Table of Fermi velocity and density of states near the Fermi level for elemental crystals

The table holds 10 elemental crystals with their Fermi velocity and density of states near the Fermi level, all calculated with r2SCAN using the unnamed code.

| crystal | structure | mean Fermi velocity (×10⁵ m/s) | DOS within 0.2 eV of the Fermi level (states/eV per atom) |
|---|---|---|---|
| Sb | fcc | 14.26 | 0.68 |
| Re | bcc | 8.26 | 0.91 |
| Sc | R-3m | 2.12 | 1.92 |
| Ta | fcc | 5.87 | 1.10 |
| Mo | Fddd | 5.22 | 0.69 |
| Mo | bcc | 8.43 | 0.56 |
| Ag | bcc | 14.45 | 0.27 |
| Na | C2/m | 10.46 | 0.46 |
| Se | Pm-3m | 16.38 | 0.48 |
| Sb | bcc | 14.82 | 0.59 |

Where the density of states near the Fermi level is higher, the Fermi velocity is usually lower. The rule is not strict. Compare Sb (bcc) and Na. The density of states near the Fermi level of Sb (bcc) is higher (0.59 states/eV per atom against 0.46 states/eV per atom), and still its Fermi velocity is higher (14.82 ×10⁵ m/s against 10.46 ×10⁵ m/s).

There is one more case of this kind. Although the density of states near the Fermi level of Sb (fcc) (0.68 states/eV per atom) is higher than that of Mo (bcc) (0.56 states/eV per atom), the Fermi velocity of Sb (fcc) is higher, 14.26 ×10⁵ m/s compared with 8.43 ×10⁵ m/s for Mo (bcc). The density of states near the Fermi level hardly separates Sb (fcc) from Mo (Fddd) (0.68 states/eV per atom against 0.69 states/eV per atom), while the Fermi velocity does: 14.26 ×10⁵ m/s against 5.22 ×10⁵ m/s.